Tellurium vacancies: defect formation energy and maximum gap near the Fermi level

The table lists the defect formation energy and maximum gap near the Fermi level of 16 tellurium vacancies. All values were calculated with PBE in GPAW.

\begin{tabular}{lrrrr}
\hline
crystal & crystal structure & defect & defect formation energy (eV) & max. gap near the Fermi level (eV) \\
\hline
CsRbTeBr6 & F-43m & Te vacancy, cell of 35 atoms & 3.790 & 1.103 \\
Y2MgTe4 & P-6m2 & Te vacancy (4-fold site), cell of 27 atoms & 3.542 & 0.766 \\
Zn4Te2SeS & Amm2 & Te vacancy, cell of 31 atoms & 2.948 & 1.072 \\
ZnCdTe2 & P3m1 & Te vacancy (next to 1 Cd and 3 Zn), cell of 35 atoms & 2.663 & 0.894 \\
Zn3TeSeS & P3m1 & Te vacancy, cell of 23 atoms & 2.651 & 0.870 \\
Zn6Te2Se3S & P3m1 & Te vacancy (site 2 of 2), cell of 35 atoms & 2.572 & 0.660 \\
Zn4TeSe2S & P3m1 & Te vacancy, cell of 31 atoms & 2.528 & 0.813 \\
HfTeS & – & Te vacancy, sheet, cell of 35 atoms & 2.205 & 0.590 \\
MgTe & Cmc2\_1 & Te vacancy, +1.5\% biaxial strain in the (10-10) plane, cell of 31 atoms & 1.932 & 1.586 \\
Cd2TeSe & R3m & Te vacancy, −1.2\% biaxial strain in the (0001) plane, cell of 27 atoms & 1.877 & 0.906 \\
GeSb2Te3Se & – & Te vacancy (next to 3 Ge and 3 Sb), sheet, cell of 27 atoms & 1.415 & 0.412 \\
Sb4Te5Se & Cm & Te vacancy (site 5 of 5), cell of 29 atoms & 1.375 & 0.318 \\
GeBiSbTe4 & – & Te vacancy (next to 3 Bi), sheet, cell of 27 atoms & 1.317 & 0.440 \\
Bi3SbTe6 & – & Te vacancy (site 5 of 6), sheet, cell of 19 atoms & 1.303 & 0.412 \\
Sb2As2Te5Se & Cm & Te vacancy (site 3 of 5), cell of 29 atoms & 1.231 & 0.225 \\
BiSb3Te3Se3 & P1 & Te vacancy (next to 1 Bi and 2 Sb), cell of 29 atoms & 1.174 & 0.209 \\
\hline
\end{tabular}

The largest maximum gap near the Fermi level belongs to the Te vacancy in MgTe, at 1.586 eV. The smallest maximum gap near the Fermi level belongs to the Te vacancy in BiSb3Te3Se3, at 0.209 eV. In most cases a larger maximum gap near the Fermi level goes with a higher defect formation energy. This is a tendency, not a law.

Not every pair fits. For the Te vacancy in MgTe the maximum gap near the Fermi level is 1.586 eV and the defect formation energy is 1.932 eV. For the Te vacancy in Y2MgTe4 they are 0.766 eV and 3.542 eV. The defect formation energy of the Te vacancy in MgTe is lower, although its maximum gap near the Fermi level is larger. The mean maximum gap near the Fermi level is 0.336 eV for the 6 crystals that contain antimony, and 0.926 eV for the rest.

All defects carry no charge. Energies are given for exchange of atoms with the pure elements.